Table of elastic constant C33 and elastic constant C44 for crystals of two elements

We ran LAK calculations in VASP on 9 crystals of two elements, and the table shows the resulting elastic constant C33 and elastic constant C44. The mean atomic mass is not a result of the calculations but follows directly from the chemical formula.

```
crystal  structure  C33 (GPa)  C44 (GPa)  mean atomic mass (u)
Si3Ge        P-4m2        162       83.2                    39
Si3Sn        P-4m2        138       66.9                    51
SiGe          R-3m        183       58.8                    50
GaP       wurtzite        241       56.4                    50
AlSb      wurtzite        116       27.2                    74
InP       wurtzite        143       24.4                    73
Mg3As2       P-3m1        106       21.6                    45
GaSb      wurtzite        121       21.4                    96
Mg3Sb2       P-3m1         84       10.3                    63
```

Looking at the elastic constant C33, the values span from 84 GPa for Mg3Sb2 to 241 GPa for GaP. On the whole, the elastic constant C44 follows the elastic constant C33: where the elastic constant C33 is higher, the elastic constant C44 tends to be higher too.

One exception to this is GaP, which has a higher elastic constant C33 than Si3Ge (241 GPa against 162 GPa), yet its elastic constant C44 of 56.4 GPa is lower than the 83.2 GPa of Si3Ge. The 3 crystals that contain antimony have a mean elastic constant C33 of 107 GPa, while the others average 162 GPa.